**Maximum gap near the Fermi level, change in volume per atom and distance to the site's neighbours of point defects in crystals that contain nitrogen**

This table holds maximum gap near the Fermi level, change in volume per atom and distance to the site's neighbours of 10 point defects in crystals that contain nitrogen. Each value is an r2SCAN result from the unnamed code.

```
crystal,crystal structure,defect,max. gap near the Fermi level (eV),change in volume (%),mean distance to neighbours (Å)
Th2BrN2Cl,P2_1/m,"S-doped, cell of 24 atoms",2.5,-1.6,3.51
Ca2NCl,R-3m,"O-doped, cell of 28 atoms",2.6,-1.4,2.47
YAl2N3,P2_1/m,"O-doped, cell of 24 atoms",2.0,-1.2,2.28
ScInN2,P4/mmm,"O-doped, cell of 32 atoms",0.9,0.1,2.34
Y3InN4,I4/mmm,"Sn-doped, cell of 32 atoms",0.6,0.5,2.41
Si5GeN8,I-4,"Ga-doped, cell of 56 atoms",4.0,1.0,1.92
GaN,wurtzite,"12.5% O, +2% biaxial strain in the (0001) plane",1.7,1.3,2.02
BN,zinc blende,"Al-doped, cell of 54 atoms",4.8,2.7,1.75
MgCN2,P6_3/mmc,"Sb-doped, cell of 72 atoms",2.2,2.9,2.48
ZnGeN2,Pna2_1,"Si-doped, cell of 32 atoms",0.7,4.6,2.25
```

The maximum gap near the Fermi level ranges from 0.6 eV for Sn-doped Y3InN4 to 4.8 eV for Al-doped BN. Sorting by distance to the site's neighbours does not bring out any clear order in maximum gap near the Fermi level.